# Maximum atomic spin moment, density and formation energy across crystals that contain silver

GPAW calculations with PBEsol give the maximum atomic spin moment, density and formation energy of the 7 crystals that contain silver listed here.

\begin{tabular}{lrrr}
\hline
crystal & max. spin moment of an atom (μB) & density (g/cm³) & formation energy (eV/atom) \\
\hline
CoAg3 (Pmm2) & 1.72 & 10.41 & 0.327 \\
Ti2AgPd (Pmm2) & 0.06 & 8.23 & -0.248 \\
Ti3Ag5 (P4/mmm) & 0.36 & 8.58 & 0.033 \\
Ti2Cu5AgMo2 (P4mm) & 0.19 & 8.58 & 0.060 \\
Co2AgSn (Pmm2) & 1.33 & 10.02 & 0.226 \\
FeAgF4 (Cmmm) & 3.97 & 4.71 & -1.669 \\
MnAgF4 (P-43m) & 3.65 & 3.79 & -1.574 \\
\hline
\end{tabular}

Crystals with a higher formation energy mostly have a higher density as well. An exception is MnAgF4: its formation energy is higher than that of FeAgF4 (-1.574 eV/atom against -1.669 eV/atom), yet its density is lower (3.79 g/cm³ against 4.71 g/cm³). Among these crystals, CoAg3 shows the highest density and MnAgF4 the lowest, with 10.41 g/cm³ and 3.79 g/cm³.